## Calculated density of states near the Fermi level and formation energy for crystals that contain nickel

For 18 crystals that contain nickel, the table gives the density of states near the Fermi level and formation energy. These values come from calculations with PBEsol, carried out in Quantum ESPRESSO. The mean atomic mass in the table is taken from the formula rather than from the calculations.

| crystal | structure | mean atomic mass (u) | DOS within 0.2 eV of the Fermi level (states/eV per atom) | formation energy (eV/atom) |
|---|---|---|---|---|
| NiPtSi2 | Pmc2_1 | 77.49 | 0.230 | −0.656 |
| BaTiNi2Sb2 | R3m | 91.02 | 0.431 | −0.594 |
| Co2NiSi6 | I4/mmm | 38.34 | 0.241 | −0.553 |
| CaNi2Si | P6_3/mmc | 46.39 | 0.557 | −0.549 |
| Co3NiSi3Ge | R3 | 49.05 | 0.391 | −0.544 |
| NiIrSiGe | Pmn2_1 | 87.91 | 0.182 | −0.536 |
| TiNi2IrSi4 | Pm | 58.73 | 0.303 | −0.529 |
| CoNiRuSi6 | Imm2 | 43.02 | 0.344 | −0.472 |
| NiRuSi4 | P4/mmm | 45.35 | 0.357 | −0.423 |
| TiNiSi4 | R-3m | 36.48 | 0.343 | −0.418 |
| ZnNi | P4/mmm | 62.04 | 0.298 | −0.267 |
| GaCo2NiN | P4/mmm | 52.06 | 0.663 | −0.216 |
| Ni4W | I4/m | 83.72 | 0.908 | −0.124 |
| Al2NiAg | R3m | 55.13 | 0.456 | −0.072 |
| MnFeNiPd | P4mm | 68.97 | 0.701 | 0.000 |
| NiCu3 | C2/m | 62.33 | 0.520 | 0.009 |
| MnCoNi5Au | Pmmm | 75.54 | 1.157 | 0.040 |
| NiWMo | P3m1 | 112.83 | 1.056 | 0.285 |

The highest density of states near the Fermi level in the table belongs to MnCoNi5Au, at 1.157 states/eV per atom, and the lowest to NiIrSiGe, at 0.182 states/eV per atom. On the whole, crystals with a higher density of states near the Fermi level also have a higher formation energy, though the pattern is not without exceptions. One exception is CaNi2Si compared with ZnNi. Although the density of states near the Fermi level of CaNi2Si is higher, at 0.557 states/eV per atom against 0.298 states/eV per atom, its formation energy of −0.549 eV/atom is lower than the −0.267 eV/atom of ZnNi. We see the same kind of departure with BaTiNi2Sb2 and TiNi2IrSi4. Here the density of states near the Fermi level is higher for BaTiNi2Sb2 (0.431 states/eV per atom) than for TiNi2IrSi4 (0.303 states/eV per atom), and still the formation energy of BaTiNi2Sb2 is lower, at −0.594 eV/atom as opposed to −0.529 eV/atom for TiNi2IrSi4. Among the crystals, 9 contain silicon. Their mean density of states near the Fermi level is 0.328 states/eV per atom, whereas that of the others is 0.688 states/eV per atom.